Below, the densities of states near the Fermi level are listed for 17 crystals that contain nitrogen. These values were obtained from calculations with PBEsol in FLEUR MaX-R8.1. The crystal structures had been relaxed with PBE before these calculations were made. The mean atomic mass in the table was not calculated but follows from the formula of each crystal.

```
crystal,mean atomic mass (u),DOS within 0.2 eV of the Fermi level (states/eV per atom)
TaWN2 (Pmm2),98,0.400
Hf2NbN3 (P-3m1),82,0.325
ZrHf2CN2 (P3m1),81,0.280
TaMoN2 (Pmm2),76,0.393
TaNbN2 (Pmm2),75,0.063
HfTiWN3 (P3m1),75,0.481
HfNbN2 (P-6m2),75,0.344
ZrHfNbN3 (P3m1),67,0.364
Zr2HfN3 (P-3m1),67,0.315
VWN2 (P-3m1),66,0.500
VWCN (Pmm2),65,0.140
CdSnN2 (P3m1),65,0.183
PdCu3N (Pm-3m),62,0.113
Sc3InN (Pm-3m),53,0.484
ZrN (NiAs type),53,0.271
Cr3GaN (Pm-3m),48,1.036
Al3SbPN (P3m1),41,0.288
```

In this table, the density of states near the Fermi level does not follow the mean atomic mass in any clear way.